**Computed values: mean nearest-neighbour distance, formation energy and density of crystals of space group P4_2/mnm**

In this example, MACE and MACE-MPA-0 were used to calculate the mean nearest-neighbour distance, formation energy and density for 16 crystals of space group P4_2/mnm, and the results are collected in the table below.

```
crystal	mean nearest-neighbour distance (Å)	formation energy (eV/atom)	density (g/cm³)
Ga3Fe	2.362	-0.218	6.95
Ga3Co	2.356	-0.276	7.11
LuNi4P2	2.346	-0.841	8.83
HgBi2O6	2.187	-0.821	8.80
CdBi2O6	2.172	-1.033	7.87
SbO2	2.151	-1.397	6.12
ZnBi2O6	2.114	-1.097	7.92
MgBi2O6	2.109	-1.417	7.43
NbO2	2.024	-2.591	5.65
MgSb2O6	2.010	-1.932	5.81
MgTa2O6	2.005	-3.047	7.56
AsO2	2.002	-1.033	5.25
TiO2	1.960	-3.180	4.14
GaN	1.934	-0.485	5.73
AlN	1.880	-1.424	3.06
SiO2	1.779	-2.776	4.09
```

As a general pattern, the density tends to be higher where the mean nearest-neighbour distance is larger. Some crystals may not follow it. Not every pair follows it. Compare Ga3Fe and ZnBi2O6: the mean nearest-neighbour distance of Ga3Fe is 2.362 Å, that of ZnBi2O6 is 2.114 Å, but for the density we find 6.95 g/cm³ for Ga3Fe and 7.92 g/cm³ for ZnBi2O6, so the density of Ga3Fe is lower. A second exception appears when we compare SbO2 with MgTa2O6. Of the two, SbO2 has the larger mean nearest-neighbour distance (2.151 Å against 2.005 Å), yet its density is lower than that of MgTa2O6 (6.12 g/cm³ against 7.56 g/cm³). Two crystals, MgTa2O6 and AsO2, have nearly equal mean nearest-neighbour distance (2.005 Å, 2.002 Å). Their density, on the other hand, is clearly different: 7.56 g/cm³ compared with 5.25 g/cm³.